## Mean nearest-neighbour distance, Debye temperature and elastic constant C33 in crystals that contain titanium

This table gives mean nearest-neighbour distance, Debye temperature and elastic constant C33 for 11 crystals that contain titanium, all values calculated with PET-OMat-S in UPET 0.3.1.

```
crystal    structure  mean nearest-neighbour distance (Å)  elastic Debye temperature (K)  C33 (GPa)
TiV2MoN4        P3m1                                 2.09                            905      758.7
Zr2Ti2CN3        R3m                                 2.20                            718      424.1
ZrHfTi4N6       P3m1                                 2.17                            680      424.0
TiTa3N2         P3m1                                 2.17                            372      399.5
TiTa2Mo3      P4/mmm                                 2.78                            210      287.7
Ti3N          P6_322                                 2.08                            547      287.5
TiNiRuW         P4mm                                 2.55                            357      255.0
TiCo2W        P4/mmm                                 2.59                            321      252.3
Ti4NiP        P4/mcc                                 2.53                            439      238.9
TiAgPt2        P-6m2                                 2.72                            227      217.2
Y2TiGe2       P4/mbm                                 2.79                            364      139.6
```

Crystals with a higher elastic constant C33 generally have a smaller mean nearest-neighbour distance. The tendency does not hold for Zr2Ti2CN3 and Ti3N: the elastic constant C33 of Zr2Ti2CN3 is higher (424.1 GPa against 287.5 GPa), while its mean nearest-neighbour distance is larger (2.20 Å against 2.08 Å). A second deviation occurs between TiTa2Mo3 and Ti4NiP, where the higher elastic constant C33 belongs to TiTa2Mo3 (287.7 GPa against 238.9 GPa) but the mean nearest-neighbour distance of TiTa2Mo3, 2.78 Å, is larger than that of Ti4NiP, 2.53 Å. The elastic constant C33 of TiTa2Mo3 (287.7 GPa) is close to that of Ti3N (287.5 GPa), while the mean nearest-neighbour distance is 2.78 Å and 2.08 Å respectively. The highest elastic constant C33, 758.7 GPa, belongs to TiV2MoN4, the lowest, 139.6 GPa, to Y2TiGe2. The 5 crystals that contain nitrogen have a mean elastic constant C33 of 458.8 GPa, the others one of 231.8 GPa.